## Crystals that contain chromium compared by mean nearest-neighbour distance, maximum atomic spin moment and density

Here we collect calculated values of the mean nearest-neighbour distance, maximum atomic spin moment and density for 11 crystals that contain chromium. Every value comes from PW91 calculations run in SIESTA.

| crystal | structure | mean nearest-neighbour distance (Å) | max. spin moment of an atom (μB) | density (g/cm³) |
|---|---|---|---|---|
| CrInAsO6 | P312 | 1.96 | 2.149 | 5.791 |
| TiCrCN | Cm | 2.09 | 2.079 | 5.569 |
| Cr2TeSe | P-3m1 | 2.78 | 4.105 | 5.932 |
| TaCrN2 | Imm2 | 2.12 | 0.993 | 11.116 |
| NaCrSe2 | R-3m | 2.69 | 3.286 | 4.532 |
| Cr3S4 | C2/m | 2.41 | 3.503 | 3.907 |
| CrN | rock salt | 2.08 | 2.592 | 6.046 |
| ZnCrFeNi | P4mm | 2.52 | 3.329 | 7.452 |
| CrAgS2 | R3m | 2.42 | 2.898 | 4.992 |
| CrFeNiCu | P4mm | 2.47 | 2.671 | 8.316 |
| CrTlS2 | R3m | 2.60 | 2.872 | 5.973 |

As a general trend, a crystal with a larger mean nearest-neighbour distance tends to have a larger maximum atomic spin moment too. The trend does not hold for CrTlS2 and Cr3S4. Although the mean nearest-neighbour distance of CrTlS2 is larger (2.60 Å against 2.41 Å), its maximum atomic spin moment of 2.872 μB is smaller than the 3.503 μB of Cr3S4.